# Distance to the site's neighbours and substitution energy of silicon-doped crystals

For 14 silicon-doped crystals, the distance to the site's neighbours and substitution energy given below were obtained from PET-OMat-S calculations performed with UPET.

| crystal | crystal structure | defect | mean distance to neighbours (Å) | substitution energy (eV) |
|---|---|---|---|---|
| LiMg7 | P-6m2 | Si-doped, cell of 32 atoms | 3.12 | 0.4 |
| ZnSe | wurtzite | Si-doped, cell of 36 atoms | 2.64 | 2.6 |
| Mg2InAgTe4 | I-42m | Si-doped, cell of 32 atoms | 2.62 | 1.6 |
| Na2LiGaAs2 | Cmce | Si-doped, cell of 24 atoms | 2.61 | 1.9 |
| AuSb2 | Pa-3 | Si-doped, cell of 24 atoms | 2.59 | 0.4 |
| AlIn5As2P4 | P3m1 | Si-doped, cell of 48 atoms | 2.56 | 1.4 |
| Zr2CN | R-3m | Si-doped, cell of 32 atoms | 2.48 | 3.0 |
| Ga3In3As5P | R3 | Si-doped, cell of 48 atoms | 2.42 | 0.3 |
| MgAl2O4 | R3m | Si-doped, cell of 28 atoms | 1.92 | 3.7 |
| AlGa3O6 | R3 | Si-doped, cell of 40 atoms | 1.84 | 2.1 |
| Al3Ga5N8 | P3m1 | Si-doped, cell of 48 atoms | 1.79 | -1.0 |
| AlBN2 | – | Si-doped, sheet, cell of 32 atoms | 1.69 | 0.6 |
| CsAlO2 | I4_1/amd | Si-doped, −1% biaxial strain in the (001) plane, cell of 32 atoms | 1.65 | 0.8 |
| BaZrP2O8 | P-3m1 | Si-doped, cell of 36 atoms | 1.63 | 0.7 |

In the present data, the distance to the site's neighbours gives no reliable indication of the substitution energy. The distance to the site's neighbours of Si-doped ZnSe (2.64 Å) is close to that of Si-doped AuSb2 (2.59 Å), whereas the substitution energy is clearly different, 2.6 eV against 0.4 eV.

The energies of the neutral defects studied here correspond to the exchange of atoms with the pure elements.